Here are formation energy and band gap for 12 crystals that contain sulfur. The calculations used r2SCAN and were carried out in GPAW 26.7.0.

<table>
<tr><th>crystal</th><th>formation energy (eV/atom)</th><th>band gap (eV)</th></tr>
<tr><td>Mg2Ge2Te3S3 (Cm)</td><td>−0.4629</td><td>0.000</td></tr>
<tr><td>Zn2Cd2TeS3 (Pmmm)</td><td>−0.4923</td><td>0.000</td></tr>
<tr><td>CuInS2 (Aem2)</td><td>−0.6256</td><td>0.000</td></tr>
<tr><td>Ta2CuAgS6 (Cmmm)</td><td>−0.5381</td><td>0.000</td></tr>
<tr><td>NbPbS2 (P6_3/mmc)</td><td>−1.0791</td><td>0.000</td></tr>
<tr><td>KNaAg4S3 (Cm)</td><td>−0.5618</td><td>0.212</td></tr>
<tr><td>Pb6Te2Se3S (Cm)</td><td>−0.5526</td><td>0.680</td></tr>
<tr><td>K2VAgS4 (Fddd)</td><td>−1.1411</td><td>1.536</td></tr>
<tr><td>ZnIn4CdS8 (F-43m)</td><td>−0.8374</td><td>1.748</td></tr>
<tr><td>K2LiVS4 (Fddd)</td><td>−1.3905</td><td>1.812</td></tr>
<tr><td>CsYHgS3 (Cmcm)</td><td>−1.5515</td><td>2.501</td></tr>
<tr><td>Li2S (antifluorite)</td><td>−1.5122</td><td>3.878</td></tr>
</table>

The formation energy ranges from −1.5515 eV/atom for CsYHgS3 to −0.4629 eV/atom for Mg2Ge2Te3S3. Crystals with a higher formation energy mostly have a smaller band gap. Pb6Te2Se3S and NbPbS2 run against this tendency. The formation energy of Pb6Te2Se3S is higher, at −0.5526 eV/atom against −1.0791 eV/atom. Yet its band gap is larger, at 0.680 eV against 0.000 eV. The mean formation energy is −0.5026 eV/atom for the 3 crystals that contain tellurium. For the remaining crystals it is −1.0264 eV/atom.